I have now computed formation energy and Young's modulus for 17 crystals that contain thallium with PET-OMat-S, running UPET 0.3.1, and the results are collected in the following table. Mean atomic masses follow from the formulas alone. They are not output of the calculations.

```
crystal	structure	formation energy (eV/atom)	mean atomic mass (u)	Young's modulus (GPa)
Rb2GaTlCl6	P4/mmm	-1.4669	66	21.9
CsTlICl	P4mm	-1.4395	125	9.9
ZnTl2Br4	P2_1	-1.0417	113	8.8
ScTlTe2	R-3m	-0.9356	126	52.8
TlGeI3	P2_1/m	-0.5691	132	7.3
AlTlAg2S4	I-4	-0.4588	72	44.1
InTlAsCl	Fmmm	-0.4516	107	21.7
LaMgTl	P-62m	-0.3813	123	70.6
InTlCu2Se2S2	P-4	-0.3461	84	55.4
AlGa2TlP4	Pm	-0.2843	62	100.5
MgScTlAg	F-43m	-0.2505	95	69.3
In2TlP3	I-4m2	-0.0833	88	70.8
GaIn2TlSb4	Pm	-0.0498	124	45.5
Hf4TlSn2	Cmmm	0.0061	165	132.0
Cr4GaTlC2	P-6m2	0.0150	63	202.8
Hf4Tl3	P6/mmm	0.1974	190	146.8
MgTl2C2	P-3m1	1.2550	91	25.2
```

I find the highest Young's modulus for Cr4GaTlC2, at 202.8 GPa, and the lowest Young's modulus for TlGeI3, at 7.3 GPa. As far as I can see, the Young's modulus tends to follow the formation energy: where the formation energy is higher, the Young's modulus is usually higher too. The trend fails for MgTl2C2 and AlGa2TlP4. MgTl2C2 leads in formation energy, 1.2550 eV/atom to -0.2843 eV/atom, and yet its Young's modulus of 25.2 GPa is lower than the 100.5 GPa of AlGa2TlP4. I split the table: the mean Young's modulus is 17.8 GPa for the 3 crystals that contain chlorine and 73.7 GPa for the remaining ones.